Below are the volume per atom and density of 9 crystals of space group R-3m that contain aluminium. The calculations used PET-MAD-S 1.6 as implemented in UPET 0.3.1. Mean atomic masses need no calculation of the kind above. They are read off the chemical formula.

| crystal | volume per atom (Å³) | density (g/cm³) | mean atomic mass (u) |
|---|---|---|---|
| Al7Tl | 17.952 | 4.55 | 49.2 |
| MgAl2As2 | 21.505 | 3.52 | 45.6 |
| Al7In | 17.224 | 3.66 | 38.0 |
| TaAlC2 | 10.433 | 9.23 | 58.0 |
| Al7Ga | 16.046 | 3.35 | 32.3 |
| Al | 23.569 | 1.90 | 27.0 |
| AlW | 15.244 | 11.48 | 105.4 |
| Zr5Al2C3 | 16.570 | 5.47 | 54.6 |
| AlCu7 | 11.950 | 8.20 | 59.0 |

Of all entries, Al has the largest volume per atom (23.569 Å³) and TaAlC2 the smallest volume per atom (10.433 Å³). There is a tendency for the volume per atom to be smaller when the density is higher. Al7Tl and Al7Ga go against this tendency. Al7Tl has the higher density (4.55 g/cm³ against 3.35 g/cm³), yet its volume per atom is larger: 17.952 Å³ against 16.046 Å³. Al7Tl is denser than Al7Ga even though its atoms take up more room. The reason is the heavier atoms of Al7Tl, with a mean atomic mass of 49.2 u against 32.3 u.